This table covers density of states near the Fermi level, net spin moment per atom, formation energy and volume per atom for 8 crystals that contain cobalt. The numbers come from calculations. They were run in VASP with PBE.

```
crystal      structure  DOS within 0.2 eV of the Fermi level (states/eV per atom)  net moment per atom (μB)  formation energy (eV/atom)  volume per atom (Å³)
Ti3CoRuMo         P4mm                                                        0.8                      0.05                      -0.411                14.568
TiAl3Co2         P-3m1                                                        0.9                      0.18                      -0.203                13.789
Al2CoCu           P4mm                                                        0.4                      0.15                      -0.225                13.051
TaCo2      cubic Laves                                                        1.4                      0.21                      -0.220                12.644
CoNi2Pt           Pmmm                                                        1.3                      0.86                      -0.039                12.248
AlCo3       Cu3Au type                                                        1.6                      0.96                      -0.179                11.406
Fe2CoNi           Pmmm                                                        1.0                      1.84                      -0.002                11.322
CoCuGe2O6           R3                                                        0.5                      0.40                      -1.176                10.187
```

Compare the net spin moment per atom with the volume per atom. Crystals with a larger net spin moment per atom mostly have a smaller volume per atom. This is a tendency, not a rule. An exception is AlCo3 compared with CoCuGe2O6. Its net spin moment per atom is larger: 0.96 μB versus 0.40 μB. Its volume per atom is larger: 11.406 Å³ versus 10.187 Å³. Ti3CoRuMo has the largest volume per atom in the table, at 14.568 Å³. CoCuGe2O6 has the smallest, at 10.187 Å³.

With PBE, calculated volumes are usually slightly above measured ones. The densities are therefore slightly too low.